VASP calculations at the LAK level supplied the formation energy, density, lattice parameter a and band gap of the 6 crystals of space group I-42d collected here.

| crystal | formation energy (eV/atom) | density (g/cm³) | a (Å) | band gap (eV) |
|---|---|---|---|---|
| SiGe2Pb | 0.175 | 5.770 | 6.0647 | 0.000 |
| CdSnP2 | -0.217 | 4.559 | 6.0278 | 1.040 |
| MgGeAs2 | -0.344 | 4.006 | 5.9980 | 1.323 |
| AgBS2 | -0.380 | 4.510 | 5.6163 | 2.780 |
| MgGeP2 | -0.417 | 2.932 | 5.7705 | 2.116 |
| MgGeN2 | -0.707 | 4.317 | 4.6907 | 3.369 |

Across the table, lattice parameters a run from 4.6907 Å for MgGeN2 to 6.0647 Å for SiGe2Pb. Every crystal that ranks higher in band gap ranks lower in lattice parameter a, without a single exception. Replacing one element, step by step, by the one below it in the same group raises the lattice parameter a throughout: MgGeN2 4.6907 Å, MgGeP2 5.7705 Å, MgGeAs2 5.9980 Å.